This table covers 21 films with (11-20) faces. For each of them it gives the band gap, ionisation energy and surface energy. The values come from PBEsol calculations run in the unnamed code.

\begin{tabular}{lrrrrr}
\hline
crystal & crystal structure & film & band gap (eV) & ionisation energy (eV) & surface energy (J/m²) \\
\hline
Li2BrCl(11-20) & P3m1 & 8.0 Å & 5.30 & 7.24 & 0.196 \\
ScGaO3(11-20) & R3c & 10.3 Å & 3.17 & 6.94 & 1.366 \\
Be4CdSe2S3(11-20) & R3m & 3.6 Å & 3.21 & 6.36 & 0.354 \\
Zn3CdO4(11-20) & P3m1 & 6.6 Å & 1.11 & 5.97 & 0.853 \\
Al2GaAs2P(11-20) & P3m1 & 4.0 Å & 1.83 & 5.62 & 0.670 \\
MgCN2(11-20) & P6\_3/mmc & 6.5 Å & 3.24 & 5.48 & 0.732 \\
GaInP2(11-20) & P3m1 & 8.0 Å & 1.63 & 5.44 & 0.619 \\
Zn5Te4Se(11-20) & R3m & 4.2 Å & 2.41 & 5.44 & 0.270 \\
AlInP2(11-20) & P3m1 & 18.0 Å & 1.24 & 5.26 & 0.697 \\
In5P3N2(11-20) & R3m & 7.8 Å & 0.70 & 5.25 & 0.535 \\
GaAlAs2(11-20) & R3m & 14.0 Å & 0.71 & 5.13 & 0.768 \\
InCdSbS(11-20) & R3m & 8.8 Å & 1.16 & 5.13 & 0.295 \\
In5As3P2(11-20) & R3m & 6.4 Å & 0.44 & 5.03 & 0.629 \\
ZnSnTeSe(11-20) & R3m & 10.2 Å & 1.02 & 4.83 & 0.193 \\
CaRu2O6(11-20) & P-31m & 5.2 Å & 0.25 & 4.67 & 0.791 \\
ZnSnSbAs(11-20) & R3m & 8.5 Å & 0.22 & 4.67 & 0.539 \\
SiGe2Pb(11-20) & P3m1 & 10.4 Å & 0.23 & 4.65 & 0.672 \\
ScAlGaN3(11-20) & P3m1 & 4.8 Å & 1.40 & 4.51 & 1.794 \\
SrCdSnH2(11-20) & P3m1 & 7.1 Å & 0.67 & 4.41 & 0.611 \\
KBiS2(11-20) & R-3m & 6.1 Å & 0.83 & 4.26 & 0.582 \\
RbGaSbH(11-20) & P3m1 & 4.4 Å & 1.34 & 4.06 & 0.377 \\
\hline
\end{tabular}

- The largest band gap in the table belongs to Li2BrCl(11-20), with 5.30 eV. The smallest belongs to ZnSnSbAs(11-20), with 0.22 eV.
- Crystals with a higher ionisation energy mostly have a larger band gap as well.
- An exception appears with In5P3N2(11-20) and ScAlGaN3(11-20). With 5.25 eV, In5P3N2(11-20) has the higher ionisation energy, while ScAlGaN3(11-20) has 4.51 eV. The band gap of In5P3N2(11-20), 0.70 eV, is smaller than the 1.40 eV of ScAlGaN3(11-20).
- The tendency also fails for In5As3P2(11-20) relative to RbGaSbH(11-20). Here In5As3P2(11-20) is the crystal with the higher ionisation energy, 5.03 eV as opposed to 4.06 eV. Its band gap, however, is smaller than that of RbGaSbH(11-20), with 0.44 eV as opposed to 1.34 eV.